The data set covers 6 crystals that contain chlorine. For each crystal it gives bulk modulus, shear modulus, maximum atomic spin moment and Poisson's ratio, calculated with PBE using VASP 6.6.1.

| crystal | bulk modulus (GPa) | shear modulus (GPa) | max. spin moment of an atom (μB) | Poisson's ratio |
|---|---|---|---|---|
| CoCl2 (I-42d) | 7.3 | 4.76 | 2.46 | 0.23 |
| Cs2MoCl6 (Fm-3m) | 8.9 | 3.64 | 1.65 | 0.32 |
| K2ReCl6 (Fm-3m) | 12.3 | 6.23 | 2.34 | 0.28 |
| Li6MnCl8 (Fm-3m) | 27.6 | 16.53 | 4.43 | 0.25 |
| Cs2ReCl6 (Fm-3m) | 8.8 | 4.56 | 2.34 | 0.28 |
| CsRbNi2Cl6 (P-6m2) | 15.3 | 6.11 | 1.46 | 0.32 |

The maximum atomic spin moment ranges from 1.46 μB for CsRbNi2Cl6 to 4.43 μB for Li6MnCl8. A higher Poisson's ratio tends to go with a smaller maximum atomic spin moment. Li6MnCl8 and CoCl2 run against this tendency. The Poisson's ratio of Li6MnCl8 is higher, at 0.25 against 0.23. Yet its maximum atomic spin moment is larger, at 4.43 μB against 2.46 μB. The mean maximum atomic spin moment is 1.82 μB for the 3 crystals that contain caesium. For the remaining crystals it is 3.08 μB.